# Table of density, shear modulus and volume per atom, crystals that contain mercury

The table gives density, shear modulus and volume per atom of 13 crystals that contain mercury. These are calculated values, obtained with Stillinger-Weber in LAMMPS. Unlike the other columns, mean atomic mass is not a calculated value. It is set by the formula.

```
crystal             density (g/cm³)  mean atomic mass (u)  shear modulus (GPa)  volume per atom (Å³)
Cd2HgSeS2 (Cm)                 6.08                  94.8                 32.0                25.859
ZnCd3HgSe5 (Cm)                6.20                  99.8                 28.1                26.712
Zn5CdHg2Se8 (Pm)               6.22                  92.0                 26.6                24.569
Cd3HgTeSe2S (Cm)               6.23                 106.9                 26.4                28.479
Zn3Hg3Se2S4 (P1)               6.40                  90.3                 28.7                23.429
ZnCd2HgTe4 (Cm)                6.41                 125.1                 18.6                32.418
Cd2HgTe2Se (Imm2)              6.60                 126.6                 19.9                31.831
Cd3Hg3Te3SeS2 (Cm)             6.82                 122.1                 20.4                29.708
Zn3CdHg4Te8 (Cm)               7.00                 133.2                 17.4                31.597
Cd2Hg6SeS7 (Cm)                7.07                 108.2                 27.1                25.409
CdHg2Se3 (Imm2)                7.42                 125.1                 22.5                27.992
CdHg4Te4Se (P1)                7.68                 150.4                 16.3                32.531
ZnHg4Te4Se (R3m)               7.71                 145.7                 16.1                31.397
```

Crystals with a larger volume per atom mostly have a higher mean atomic mass as well. Compare ZnCd2HgTe4 and ZnHg4Te4Se. Volume per atom: 32.418 Å³ and 31.397 Å³. Mean atomic mass: 125.1 u and 145.7 u. So ZnCd2HgTe4 has the larger volume per atom but the lower mean atomic mass. Compare also ZnCd3HgSe5 with Cd2Hg6SeS7. The volume per atom is larger for ZnCd3HgSe5 (26.712 Å³) than for Cd2Hg6SeS7 (25.409 Å³). The mean atomic mass does not follow. It is lower for ZnCd3HgSe5 (99.8 u) than for Cd2Hg6SeS7 (108.2 u).